## Crystals of space group R3m and their density and volume per atom

I calculated the density and volume per atom of 14 crystals of space group R3m with PBEsol, running VASP, and set out the values in the table below. Note that only the mean atomic mass is not calculated here: it is determined by the formula.

```
crystal	density (g/cm³)	mean atomic mass (u)	volume per atom (Å³)
NaScNCl	3.1	29.35	15.789
ScAlO3	3.8	23.99	10.364
Hf6GeSnC6	9.5	95.31	16.745
Al3AsS3	3.1	36.01	18.996
SrHfNi2Sb2	8.1	104.50	21.400
Co2CuAg	9.7	72.32	12.332
NaAgBrCl	4.5	61.55	22.706
CsRbSI3Br3	4.5	96.76	35.445
HfTiGe	8.6	99.66	19.214
MgSeO	4.1	39.76	16.182
Ge2SnPb5C2	8.9	132.40	24.820
Mn3PO7	4.0	27.98	11.477
In7Sb2As4P	5.5	98.42	29.607
CdHg3Se4	7.4	128.76	28.825
```

I find that density and mean atomic mass tend to rise together: where the density is higher, the mean atomic mass is usually higher as well. A counterexample: Co2CuAg (density 9.7 g/cm³, mean atomic mass 72.32 u) and CdHg3Se4 (density 7.4 g/cm³, mean atomic mass 128.76 u). The density of Co2CuAg is higher, yet its mean atomic mass is lower.

One might expect CdHg3Se4, with its heavier atoms, to be denser than Co2CuAg. It is not, because each atom in CdHg3Se4 occupies 28.825 Å³, compared with 12.332 Å³ in Co2CuAg, and this extra volume more than offsets the extra mass. I find another exception in Hf6GeSnC6 and SrHfNi2Sb2. With a density of 9.5 g/cm³, Hf6GeSnC6 exceeds SrHfNi2Sb2 (8.1 g/cm³), but the mean atomic mass of Hf6GeSnC6, 95.31 u, is lower than the 104.50 u found for SrHfNi2Sb2. Despite its heavier atoms, SrHfNi2Sb2 is less dense than Hf6GeSnC6. The reason is the volume per atom, 21.400 Å³ for SrHfNi2Sb2 and 16.745 Å³ for Hf6GeSnC6. The mean density is 9.0 g/cm³ for the 3 crystals that contain germanium and 5.3 g/cm³ for all the others.

Calculations of this kind do not show whether all of these crystals can be made, and some of them exist only on paper.